# Computed effective hole mass and volume per atom of selected crystals of four elements

The calculations used PBE as implemented in Quantum ESPRESSO 7.5. They were carried out for 16 crystals of four elements. The table gives the resulting effective hole mass and volume per atom.

| crystal | hole mass (mₑ) | volume per atom (Å³) |
|---|---|---|
| Rb2ZrWCl6 (P-3m1) | 1.1 | 27.5 |
| La4Se3S2O2 (Amm2) | 1.2 | 25.9 |
| AlGa2As2P (P3m1) | 0.1 | 22.7 |
| AlGaIn2S6 (R3) | 0.7 | 20.3 |
| Na2BiSbO4 (P1) | 1.2 | 16.2 |
| NbFePb2O6 (Pmm2) | 3.3 | 14.7 |
| BaSn2PbO6 (Amm2) | 1.6 | 14.5 |
| ZrTi2Pb3O9 (P4mm) | 0.6 | 14.4 |
| YScAl2N4 (Pm) | 1.9 | 13.5 |
| Li2TiPbO4 (I-4m2) | 0.7 | 12.7 |
| NbAlPb2O6 (P4/mmm) | 0.5 | 12.6 |
| KScTi2O6 (Amm2) | 1.7 | 12.3 |
| GaInBN3 (P3m1) | 0.4 | 11.2 |
| Hf2TiSiO8 (Cmm2) | 2.4 | 11.0 |
| Sc4Al2InN7 (R3m) | 0.6 | 10.8 |
| ScAl2BN4 (Pm) | 2.5 | 10.3 |

The effective hole mass ranges from 0.1 mₑ for AlGa2As2P to 3.3 mₑ for NbFePb2O6. The effective hole masses and the volumes per atom of these crystals appear unrelated. The 3 crystals that contain gallium have a mean effective hole mass of 0.4 mₑ. The others have a mean of 1.5 mₑ.

Volumes from PBE tend to be slightly larger than measured ones. The densities come out slightly too low as a result.